Band gap, work function and surface energy of films with (110) faces

The table lists 17 films with (110) faces with their band gap, work function and surface energy. Every value comes from my r2SCAN calculations in VASP.

\begin{tabular}{lrrrrr}
\hline
crystal & crystal structure & film & band gap (eV) & work function (eV) & surface energy (J/m²) \\
\hline
KHg2(110) & Imma & 8.6 Å & 0.00 & 2.718 & 0.29 \\
InAs(110) & rock salt & 8.0 Å & 0.00 & 4.873 & 0.54 \\
ZrHfSi2(110) & P4/mmm & 10.6 Å & 0.00 & 4.486 & 1.08 \\
AuO(110) & P2\_1/c & 7.8 Å & 0.00 & 6.453 & 1.17 \\
YPt2Ge2(110) & P4/nmm & 6.3 Å & 0.00 & 4.324 & 1.20 \\
ScInPdPt(110) & F-43m & 9.2 Å & 0.00 & 4.095 & 1.21 \\
YPtSb(110) & half-Heusler & 13.8 Å & 0.00 & 3.593 & 1.25 \\
RuGe(110) & CsCl type & 8.5 Å & 0.00 & 4.745 & 1.39 \\
RuO2(110) & rutile & 15.8 Å & 0.00 & 5.474 & 1.42 \\
Al2Pt(110) & antifluorite & 10.4 Å & 0.00 & 4.582 & 1.49 \\
HfNbC2(110) & P4/mmm & 6.8 Å & 0.00 & 3.326 & 1.61 \\
NbRuSb(110) & half-Heusler & 6.6 Å & 0.00 & 4.165 & 1.99 \\
Pt5Rh(110) & P4/mmm & 7.8 Å & 0.00 & 5.586 & 2.12 \\
TaP(110) & I4\_1md & 7.1 Å & 0.00 & 4.131 & 2.41 \\
TaNbRu2(110) & P4/mmm & 10.7 Å & 0.00 & 4.591 & 2.53 \\
TiRu2Si(110) & Heusler & 6.3 Å & 0.00 & 4.398 & 2.68 \\
VCoSi(110) & half-Heusler & 7.6 Å & 0.00 & 4.444 & 2.95 \\
\hline
\end{tabular}

I can't find any clear relation between surface energy and work function in this table.